# Computed maximum gap near the Fermi level and maximum atomic spin moment of point defects in crystals that contain indium

Calculated values (mBJ, VASP) of the maximum gap near the Fermi level and maximum atomic spin moment are listed for 12 point defects in crystals that contain indium. Structures: relaxed with r2SCAN before these calculations.

```json
[
  {"crystal": "GaInAs2", "crystal structure": "R3m", "defect": "As-on-In antisite, cell of 28 atoms", "max. gap near the Fermi level (eV)": 0.4, "max. spin moment of an atom (μB)": 0.0},
  {"crystal": "Al4In2P5N", "crystal structure": "Cm", "defect": "P-on-Al antisite (site 3 of 4), cell of 24 atoms", "max. gap near the Fermi level (eV)": 0.6, "max. spin moment of an atom (μB)": 0.0},
  {"crystal": "AlInAs2", "crystal structure": "R3m", "defect": "As vacancy (next to 3 Al and 1 In), cell of 27 atoms", "max. gap near the Fermi level (eV)": 0.7, "max. spin moment of an atom (μB)": 0.0},
  {"crystal": "InAgS2", "crystal structure": "I-42d", "defect": "In-on-Ag antisite, cell of 32 atoms", "max. gap near the Fermi level (eV)": 0.9, "max. spin moment of an atom (μB)": 0.0},
  {"crystal": "Sc2AlIn3N6", "crystal structure": "Pm", "defect": "Pb-doped, cell of 24 atoms", "max. gap near the Fermi level (eV)": 0.9, "max. spin moment of an atom (μB)": 0.2},
  {"crystal": "ScInN2", "crystal structure": "P2/m", "defect": "C-doped, cell of 24 atoms", "max. gap near the Fermi level (eV)": 1.2, "max. spin moment of an atom (μB)": 0.3},
  {"crystal": "Al5InN6", "crystal structure": "Cm", "defect": "Al vacancy (site 1 of 5), cell of 35 atoms", "max. gap near the Fermi level (eV)": 1.4, "max. spin moment of an atom (μB)": 0.5},
  {"crystal": "AlInAsP", "crystal structure": "P3m1", "defect": "Sn-doped, cell of 36 atoms", "max. gap near the Fermi level (eV)": 1.4, "max. spin moment of an atom (μB)": 0.2},
  {"crystal": "KInTe2", "crystal structure": "I4/mcm", "defect": "K-on-In antisite, cell of 32 atoms", "max. gap near the Fermi level (eV)": 1.5, "max. spin moment of an atom (μB)": 0.2},
  {"crystal": "AlInCdO4", "crystal structure": "Imma", "defect": "N-doped, cell of 28 atoms", "max. gap near the Fermi level (eV)": 2.0, "max. spin moment of an atom (μB)": 0.6},
  {"crystal": "AlInO3", "crystal structure": "P6_3/mmc", "defect": "P-doped, cell of 30 atoms", "max. gap near the Fermi level (eV)": 2.3, "max. spin moment of an atom (μB)": 0.4},
  {"crystal": "In2Ge2O7", "crystal structure": "C2/m", "defect": "N-doped, cell of 33 atoms", "max. gap near the Fermi level (eV)": 4.0, "max. spin moment of an atom (μB)": 0.6}
]
```

The maximum gap near the Fermi level tends to be larger where the maximum atomic spin moment is larger. An exception: the maximum atomic spin moment of C-doped ScInN2 is larger than that of the K-on-In antisite in KInTe2 (0.3 μB against 0.2 μB), but its maximum gap near the Fermi level is smaller (1.2 eV against 1.5 eV). Of the crystals, 3 contain oxygen. Their mean maximum gap near the Fermi level is 2.8 eV, against 1.0 eV for the others. The largest maximum gap near the Fermi level belongs to N-doped In2Ge2O7, at 4.0 eV. The smallest belongs to the As-on-In antisite in GaInAs2, at 0.4 eV.